## Calculated net spin moments per atom of crystals of space group Cmmm that contain oxygen

The net spin moments per atom of 9 crystals of space group Cmmm that contain oxygen were computed at the r2SCAN level with GPAW 26.7.0. The table below gives the results. The mean atomic masses were derived from the formulas alone.

| crystal | mean atomic mass (u) | net moment per atom (μB) |
|---|---|---|
| Sr4WMoO8 | 54.2 | 0.14 |
| TiRuPb4O8 | 79.0 | 0.14 |
| VSnO4 | 38.9 | 0.17 |
| HfVO4 | 48.9 | 0.17 |
| Ni2PbO3 | 62.1 | 0.20 |
| Nb3MoO8 | 41.9 | 0.22 |
| NbVO4 | 34.6 | 0.33 |
| V3WO8 | 38.7 | 0.42 |
| Sr4Fe4O11 | 39.5 | 0.92 |

For VSnO4 the mean atomic mass was 38.9 u and the net spin moment per atom 0.17 μB. For Sr4Fe4O11 the mean atomic mass was close, at 39.5 u, but the net spin moment per atom was 0.92 μB. Crystals with a higher mean atomic mass mostly had a smaller net spin moment per atom. Nb3MoO8 (mean atomic mass 41.9 u, net spin moment per atom 0.22 μB) and VSnO4 (mean atomic mass 38.9 u, net spin moment per atom 0.17 μB) did not fit: the crystal with the higher mean atomic mass had the larger net spin moment per atom.